**Calculated mean nearest-neighbour distance, surface energy and work function of films that contain copper**

This section collects the mean nearest-neighbour distance, surface energy and work function of 14 films that contain copper. Every value was obtained from PBEsol calculations carried out in the unnamed plane-wave code.

```
crystal         crystal structure    film  mean nearest-neighbour distance (Å)  surface energy (J/m²)  work function (eV)
Ba2CuO3(100)                 Immm   5.6 Å                                 2.10                  1.348                2.91
ScCuSi(10-10)               P-62m   5.5 Å                                 2.52                  2.078                3.35
Nd2CuO4(100)               I4/mmm   3.9 Å                                 2.08                  1.095                4.07
Al3Cu(010)                   C2/m   9.8 Å                                 2.59                  1.121                4.17
CuAuSn2(11-20)               P312  11.0 Å                                 2.64                  0.822                4.35
Cu3AuSn4(010)                C2/m  10.5 Å                                 2.58                  0.917                4.40
CoCu2Ag(11-20)               P3m1   5.2 Å                                 2.42                  1.585                4.45
AlCu3(010)                 P2_1/m   8.1 Å                                 2.45                  1.738                4.46
Cu2SnTe3(010)                Imm2   6.4 Å                                 2.54                  0.360                4.68
Al2NiCu(110)               P4/mmm  10.2 Å                                 2.47                  1.505                4.69
CoCu(001)                    P2/m   6.1 Å                                 2.41                  2.054                5.02
Cu2SiTe3(100)                Imm2   6.3 Å                                 2.49                  0.336                5.07
AlCu3Pt4(100)              I4/mmm   3.9 Å                                 2.54                  2.131                5.32
BaCuF4(010)                Cmc2_1   7.1 Å                                 2.09                  0.290                6.03
```

Among all entries, the largest work function is found for BaCuF4(010) and the smallest work function for Ba2CuO3(100), with values of 6.03 eV and 2.91 eV respectively. Here the surface energy varies without any evident dependence on the work function. For Cu2SnTe3(010) and Al2NiCu(110), the work function takes almost the same value (4.68 eV and 4.69 eV), whereas the surface energy clearly does not (0.360 J/m² and 1.505 J/m²).